### Calculated ionisation energy, electron affinity and minimum direct gap of films that contain zirconium

The table below holds the ionisation energy, electron affinity and minimum direct gap of 6 films that contain zirconium, obtained from r2SCAN+rVV10 calculations performed in VASP 6.6.1. These calculations start from structures relaxed with PBE.

| crystal | crystal structure | film | ionisation energy (eV) | electron affinity (eV) | minimum direct gap (eV) |
|---|---|---|---|---|---|
| Sr2ZrHfO6(001) | P2_1/c | 8.8 Å | 6.0 | 2.0 | 4.0 |
| ZrGeO4(100) | I-4m2 | 7.7 Å | 6.9 | 3.7 | 3.5 |
| ZrTiO4(001) | P2_1 | 5.1 Å | 4.7 | 1.7 | 3.2 |
| ZrO2(100) | P4_2/nmc | 5.4 Å | 5.2 | 2.1 | 3.1 |
| MgZrN2(11-20) | R-3m | 6.4 Å | 4.2 | 2.2 | 2.1 |
| Zr2Rh2BiSb(11-20) | R3m | 9.0 Å | 4.1 | 3.8 | 0.3 |

Crystals with a larger minimum direct gap tend to have a higher ionisation energy as well. Compared with ZrGeO4(100), Sr2ZrHfO6(001) has a larger minimum direct gap, 4.0 eV against 3.5 eV, and nevertheless a lower ionisation energy, 6.0 eV against 6.9 eV.